### Lutetium vacancies: maximum gap near the Fermi level, outward shift of the neighbours and maximum shift of a host atom

Calculated values of maximum gap near the Fermi level, outward shift of the neighbours and maximum shift of a host atom are tabulated for 6 lutetium vacancies. The method is PBE and the program VASP.

```
crystal    crystal structure                                      defect  max. gap near the Fermi level (eV)  mean outward shift of neighbours (Å)  max. shift of a host atom (Å)
LuAl3O6                   R3                Lu vacancy, cell of 39 atoms                                4.60                                   0.1                            0.2
RbLuSe2                 R-3m                Lu vacancy, cell of 27 atoms                                2.19                                   0.1                            0.2
Lu2TaNbO8                 P2  Lu vacancy (site 2 of 2), cell of 23 atoms                                3.01                                   0.2                            0.3
LuAlO3                    Cm  Lu vacancy (7-fold site), cell of 29 atoms                                4.16                                   0.2                            0.3
Lu2CdS4               spinel                Lu vacancy, cell of 27 atoms                                1.38                                   0.3                            1.0
RbLuO2                  R-3m                Lu vacancy, cell of 27 atoms                                3.64                                   0.4                            0.4
```

Crystals with a larger maximum shift of a host atom mostly have a larger outward shift of the neighbours as well. The Lu vacancy in Lu2CdS4 and the Lu vacancy in RbLuO2 go against this: the Lu vacancy in Lu2CdS4 has the larger maximum shift of a host atom (1.0 Å against 0.4 Å), yet its outward shift of the neighbours is smaller (0.3 Å against 0.4 Å).